### Computed surface energy and mean nearest-neighbour distance in films that contain tungsten

Here I collect 7 films that contain tungsten together with their surface energy and mean nearest-neighbour distance. All values come from my own PET-OMAD-S calculations in UPET.

| crystal | crystal structure | film | surface energy (J/m²) | mean nearest-neighbour distance (Å) |
|---|---|---|---|---|
| NbW2Mo(010) | Imm2 | 9.1 Å | 3.07 | 2.68 |
| TiWC2(10-10) | R-3m | 3.5 Å | 2.90 | 2.04 |
| TiTaW2(010) | Cmm2 | 4.6 Å | 2.72 | 2.63 |
| WP(11-20) | WC type | 11.3 Å | 2.47 | 2.42 |
| NbWO4(010) | Cmmm | 10.7 Å | 1.37 | 1.96 |
| WO3(11-20) | P6/mmm | 8.7 Å | 1.25 | 1.91 |
| WPbO4(001) | I4_1/a | 12.3 Å | 0.27 | 1.92 |

Where the mean nearest-neighbour distance is larger, the surface energy is mostly higher as well. Compare TiTaW2(010) and TiWC2(10-10). The mean nearest-neighbour distance is 2.63 Å for TiTaW2(010) and 2.04 Å for TiWC2(10-10), the surface energy 2.72 J/m² and 2.90 J/m². Here the crystal with the larger mean nearest-neighbour distance has the lower surface energy, contrary to the trend. Of the crystals in the table, NbW2Mo(010) has the largest mean nearest-neighbour distance (2.68 Å) and WO3(11-20) the smallest (1.91 Å).